## Results for crystals of space group Pmn2_1: maximum atomic spin moments

r2SCAN calculations in VASP gave the maximum atomic spin moments listed here for 10 crystals of space group Pmn2_1. These calculations used structures relaxed previously with PBEsol. The mean atomic mass came from the formula, not from the calculations.

```json
[
  {"crystal": "ZrMnSi2", "mean atomic mass (u)": 50.6, "max. spin moment of an atom (μB)": 2.546},
  {"crystal": "MnFeCo2P2", "mean atomic mass (u)": 48.4, "max. spin moment of an atom (μB)": 3.066},
  {"crystal": "FeBiI", "mean atomic mass (u)": 130.6, "max. spin moment of an atom (μB)": 2.342},
  {"crystal": "Fe3NiAsP", "mean atomic mass (u)": 55.4, "max. spin moment of an atom (μB)": 2.173},
  {"crystal": "Mn2GeB", "mean atomic mass (u)": 48.3, "max. spin moment of an atom (μB)": 2.557},
  {"crystal": "Fe3NiAs2", "mean atomic mass (u)": 62.7, "max. spin moment of an atom (μB)": 2.600},
  {"crystal": "MnCrSi2", "mean atomic mass (u)": 40.8, "max. spin moment of an atom (μB)": 1.940},
  {"crystal": "FeRuTeC", "mean atomic mass (u)": 74.1, "max. spin moment of an atom (μB)": 2.315},
  {"crystal": "FeSbTeC", "mean atomic mass (u)": 79.3, "max. spin moment of an atom (μB)": 2.623},
  {"crystal": "NbMnSi2", "mean atomic mass (u)": 51.0, "max. spin moment of an atom (μB)": 2.089}
]
```

Across these crystals, the mean atomic mass showed no clear dependence on the maximum atomic spin moment. The maximum atomic spin moment ranged from 1.940 μB for MnCrSi2 to 3.066 μB for MnFeCo2P2.